# Computed volume per atom and elastic constant C12 for crystals of space group R3m

For 9 crystals of space group R3m, we calculate the volume per atom and elastic constant C12 with PET-MAD-S 1.6, running the calculations in UPET, and collect the results in the table below.

```
crystal      volume per atom (Å³)  C12 (GPa)
K2Ga3Cd3                    24.81         26
CuAgBr2                     25.91         34
Sr2ClF3                     20.00         35
Al5In2As5P2                 23.69         43
Si4Ge2SnC3                  15.39         60
Al4SnC2                     15.16         82
CdPtAs2                     24.39         99
VGaC2                       12.01        128
TiWCO                       10.69        199
```

TiWCO has the highest elastic constant C12 in the table, 199 GPa, while K2Ga3Cd3 has the lowest, 26 GPa. The table shows an opposing tendency: a higher elastic constant C12 usually goes with a smaller volume per atom. Compare CdPtAs2 with Sr2ClF3. The elastic constant C12 is higher for CdPtAs2, 99 GPa against 35 GPa, and still the volume per atom of CdPtAs2 is larger: 24.39 Å³ against 20.00 Å³. The mean elastic constant C12 reaches 117 GPa in the 4 crystals that contain carbon and 47 GPa in the remaining crystals.